Point defects in crystals that contain strontium: distance to the site's neighbours, change in volume per atom and substitution energy

The table lists the distance to the site's neighbours, change in volume per atom and substitution energy of 15 point defects in crystals that contain strontium, calculated with r2SCAN+rVV10 in the unnamed code.

```
crystal     crystal structure                      defect  mean distance to neighbours (Å)  change in volume (%)  substitution energy (eV)
SrCuO2                 P4/mmm   F-doped, cell of 32 atoms                            2.070                   0.8                      -1.7
SrHBr                  P4/nmm  Cl-doped, cell of 48 atoms                            3.193                  -0.6                      -0.4
Sr3V2O8                  R-3m  Nb-doped, cell of 26 atoms                            1.832                   2.9                       0.2
SrNi2Ge              P6_3/mmc  Cu-doped, cell of 32 atoms                            2.450                   0.4                       0.2
SrAgBiSe3              P2_1/m  Sn-doped, cell of 24 atoms                            2.884                  -0.8                       0.4
SrBi2O4                  C2/m  Se-doped, cell of 28 atoms                            2.584                  10.5                       2.2
Sr4SnO6                  R-3c  Bi-doped, cell of 44 atoms                            2.242                   1.7                       3.3
Sr2NbAlO6               Fm-3m  Ga-doped, cell of 40 atoms                            1.948                   1.0                       3.3
SrCu2O3                  Cmmm   N-doped, cell of 36 atoms                            1.883                   0.2                       3.6
SrAlGaS4               P4/nbm  Sn-doped, cell of 28 atoms                            2.540                   1.5                       3.7
BaSrTi2O6                P4mm  Pb-doped, cell of 40 atoms                            2.793                   0.5                       4.7
Ba2SrTi3O9               P4mm  Ga-doped, cell of 30 atoms                            2.006                  -0.6                       6.1
Sr3Ti2O7               I4/mmm   P-doped, cell of 48 atoms                            2.332                   3.3                       8.2
SrTiO3       cubic perovskite  Zn-doped, cell of 40 atoms                            2.002                   0.4                       9.2
SrHfO3                 I4/mcm  Bi-doped, cell of 40 atoms                            2.177                   1.7                       9.3
```

The substitution energy ranges from -1.7 eV for F-doped SrCuO2 to 9.3 eV for Bi-doped SrHfO3. No clear relation between the distance to the site's neighbours and the substitution energy is seen in this table. The 4 crystals that contain titanium have a mean substitution energy of 7.0 eV, the remaining ones a mean of 2.2 eV. Defects are modelled as neutral. The atoms added or removed are exchanged with the pure elements in the energies given.